Data brief on single layers that contain selenium: in-plane Young's modulus, mean nearest-neighbour distance and band gap

The table lists 8 single layers that contain selenium with their in-plane Young's modulus, mean nearest-neighbour distance and band gap. I calculated all values with PBEsol in VASP.

```
crystal    in-plane Young's modulus (N/m)  mean nearest-neighbour distance (Å)  band gap (eV)
Cs2Se                                 8.0                                 3.47          1.470
Bi2TeSe2                             56.6                                 2.93          1.091
PbBi2Se4                             82.2                                 2.92          0.846
SnBiSbSe4                            82.9                                 2.87          0.445
Cd2SeS                               63.7                                 2.67          0.214
ZnIn2Se4                             75.2                                 2.55          0.000
ReTeSe                              117.3                                 2.55          0.000
Re2SeS3                             113.8                                 2.40          0.000
```

The mean nearest-neighbour distance and the band gap tend to rise together in this table.